Computed change in volume per atom and density of states near the Fermi level of selected point defects in crystals that contain silicon

The table lists the change in volume per atom and density of states near the Fermi level of 13 point defects in crystals that contain silicon, calculated with PBEsol in VASP.

```
crystal	crystal structure	defect	change in volume (%)	DOS within 0.4 eV of the Fermi level (states/eV per atom)
PdPt2IrSi4	Pm	Al-doped, cell of 32 atoms	0.24	0.214
NiSi	P2_13	25% Al	10.98	0.393
CoNi3Si4	Pm	Fe-doped, +2% biaxial strain in the (100) plane, cell of 32 atoms	-0.02	0.322
TaWSi2Ge2	Amm2	Ga-doped, cell of 36 atoms	0.06	0.278
SrSi2	I4_1/amd	K-doped, cell of 30 atoms	0.33	0.317
TaSiAs	P4/nmm	Ga-doped, +1% biaxial strain in the (001) plane, cell of 24 atoms	0.37	0.249
Si4GeC3	Amm2	As-doped, cell of 32 atoms	-1.14	0.099
TaSiC2	P3m1	5.56% As	2.80	0.322
SiSn	P3m1	Co-doped, cell of 24 atoms	-2.24	0.314
Si2GeC	P6_3mc	P-doped, cell of 32 atoms	4.57	0.198
Si5GeC4	Cm	B-doped, cell of 30 atoms	1.50	0.061
TaNbSi2	Pmm2	25% Ga	1.25	0.420
CaAl2Si2	P-3m1	In-doped, cell of 30 atoms	1.95	0.211
```

The change in volume per atom of NiSi with 25% Al, 10.98 %, is the largest value in the table, and that of Co-doped SiSn, -2.24 %, is the smallest. The density of states near the Fermi level does not follow the change in volume per atom in any clear way for these crystals.